All lattice parameter a, Poisson's ratio and elastic constant C13 values in the following table come from EAM calculations in LAMMPS 22 Jul 2025. The table covers 7 crystals of space group I-4m2 that contain platinum.

| crystal | a (Å) | Poisson's ratio | C13 (GPa) |
|---|---|---|---|
| Cu2AgPt | 3.78 | 0.36 | 127 |
| AlCuPt2 | 3.84 | 0.37 | 185 |
| AlCu2Pt | 3.80 | 0.37 | 118 |
| CoCuPt2 | 3.73 | 0.38 | 199 |
| CoNiPt2 | 3.71 | 0.38 | 205 |
| Ni2PdPt | 3.70 | 0.38 | 182 |
| FeCoPt2 | 3.75 | 0.38 | 211 |

Of all entries, FeCoPt2 has the highest elastic constant C13, at 211 GPa, and AlCu2Pt the lowest, at 118 GPa. On the whole, elastic constant C13 rises with Poisson's ratio in this table, though not in every case. Compare AlCu2Pt with Cu2AgPt: with Poisson's ratio values of 0.37 and 0.36, the Poisson's ratio of AlCu2Pt is higher. Its elastic constant C13, however, is lower, at 118 GPa against 127 GPa.